The table below gives the shear modulus and maximum zone-centre phonon frequency without LO shift of 9 crystals that contain copper. All values were obtained from PBEsol calculations carried out in the unnamed plane-wave code.

```
crystal	structure	shear modulus (GPa)	max. phonon at Γ, no LO shift (cm⁻¹)
Cu3Ag3Sn2	P-6m2	34.9	193
CuRh	WC type	79.4	266
NiCuRu	P3m1	104.2	276
Ti2Al2Cu2PtIr	P-4m2	47.4	341
AlNiCu	P3m1	59.3	347
Al3NiCuRh	Amm2	57.3	377
TlCu2BSe4	I-4	27.6	518
Be2GaCuS4	I-42m	49.6	561
Ti2AlCuO6	R3	81.2	708
```

The data show no consistent trend linking the maximum zone-centre phonon frequency without LO shift to the shear modulus. Values of the maximum zone-centre phonon frequency without LO shift range from 193 cm⁻¹ for Cu3Ag3Sn2 to 708 cm⁻¹ for Ti2AlCuO6.